# Calculated minimum direct gaps of crystals of three elements

Calculations with PBE in FLEUR give the minimum direct gaps of the 11 crystals of three elements listed here. The calculations start from structures that had already been relaxed with PBEsol. The mean atomic mass requires no calculation beyond the formula, so it is not a computed result.

\begin{tabular}{lrrr}
\hline
crystal & structure & mean atomic mass (u) & minimum direct gap (eV) \\
\hline
TiZnO3 & Imma & 32.25 & 1.973 \\
Y3InN4 & P4/mmm & 54.70 & 0.480 \\
Y2TeSe2 & I-4m2 & 92.67 & 0.691 \\
Zn2SeS & P3m1 & 60.45 & 1.585 \\
LiBO2 & I-42d & 12.44 & 7.493 \\
BaCd2As2 & P-3m1 & 102.40 & 0.378 \\
BaHI & P4/nmm & 88.41 & 2.577 \\
Mg5Sn2O7 & C2/m & 33.64 & 1.382 \\
SiGe3O8 & Immm & 31.16 & 2.316 \\
Al3InP4 & P-43m & 39.96 & 1.754 \\
AlGa3O6 & Cm & 33.21 & 2.786 \\
\hline
\end{tabular}

The minimum direct gap ranges from 0.378 eV for BaCd2As2 to 7.493 eV for LiBO2. As a rule, a higher mean atomic mass goes with a smaller minimum direct gap, though the pattern is not strict. The trend does not hold everywhere. Compared with Mg5Sn2O7, BaHI has a higher mean atomic mass (88.41 u against 33.64 u), but its minimum direct gap is larger (2.577 eV against 1.382 eV). On average, the minimum direct gap is 3.190 eV for the 5 crystals that contain oxygen and 1.244 eV for the rest.